The table lists 10 crystals of space group I-4m2 with their effective electron mass and effective hole mass. All values were calculated with PBEsol in FLEUR MaX-R8.1.

| crystal | electron mass (mₑ) | hole mass (mₑ) |
|---|---|---|
| Al2InSbAs2 | 0.07 | 0.13 |
| SiGe | 0.26 | 0.14 |
| Zn3Te2Se | 0.08 | 0.18 |
| Al2InP2N | 0.08 | 0.19 |
| Al2InSbP2 | 0.19 | 0.21 |
| Ga2InN3 | 0.08 | 0.21 |
| AlGa2N3 | 0.21 | 0.46 |
| Sc2AlInN4 | 0.46 | 0.67 |
| Y2TeSe2 | 0.21 | 0.97 |
| MgScSe2I | 0.59 | 1.17 |

Of all crystals here, MgScSe2I has the largest effective hole mass. Its value is 1.17 mₑ. The smallest effective hole mass belongs to Al2InSbAs2, with 0.13 mₑ. In most cases, a crystal with a larger effective electron mass also has a larger effective hole mass. This is a tendency, not a law. Ga2InN3 and SiGe are a counterexample. With 0.26 mₑ against 0.08 mₑ, SiGe has the larger effective electron mass. But its effective hole mass is smaller: 0.14 mₑ, against 0.21 mₑ for Ga2InN3.